**Substitution energy and maximum gap near the Fermi level, calculated for point defects in crystals that contain gallium**

The table lists the substitution energy and maximum gap near the Fermi level of 12 point defects in crystals that contain gallium, calculated with PBE in VASP.

| crystal | crystal structure | defect | substitution energy (eV) | max. gap near the Fermi level (eV) |
|---|---|---|---|---|
| Al3Ga2InN6 | Cm | Pb-doped, cell of 24 atoms | 4.4 | 0.94 |
| GaN | Cmc2_1 | C-doped, +1.5% biaxial strain in the (11-20) plane, cell of 32 atoms | 3.3 | 1.43 |
| AlGaH6 | Imma | Hg-doped, cell of 32 atoms | 3.0 | 0.53 |
| AlGa2InO6 | R3 | Mg-doped, cell of 40 atoms | 2.8 | 2.44 |
| AlGaInN3 | Cm | Cd-doped, cell of 36 atoms | 2.1 | 1.00 |
| InGaZnO4 | R3m | Sn-doped, cell of 28 atoms | 1.8 | 0.71 |
| AlGaCu2Se4 | I-4 | Sb-doped, cell of 32 atoms | 1.7 | 0.24 |
| Al2Ga3InN6 | P3m1 | S-doped, cell of 36 atoms | 1.6 | 0.65 |
| GaP | R3m | Zn-doped, +1.6% biaxial strain in the (111) plane, cell of 32 atoms | 0.8 | 1.16 |
| SrAlGaTe4 | I222 | La-doped, cell of 28 atoms | 0.4 | 0.61 |
| Al2GaAs3 | P3m1 | In-doped, cell of 48 atoms | 0.4 | 0.80 |
| GaAl3N4 | Pmc2_1 | Sc-doped, cell of 32 atoms | 0.1 | 3.33 |

The maximum gap near the Fermi level does not follow the substitution energy in any clear way here. Values of maximum gap near the Fermi level range from 0.24 eV for Sb-doped AlGaCu2Se4 to 3.33 eV for Sc-doped GaAl3N4. Defect energies are for neutral defects, with atoms exchanged with the pure elements.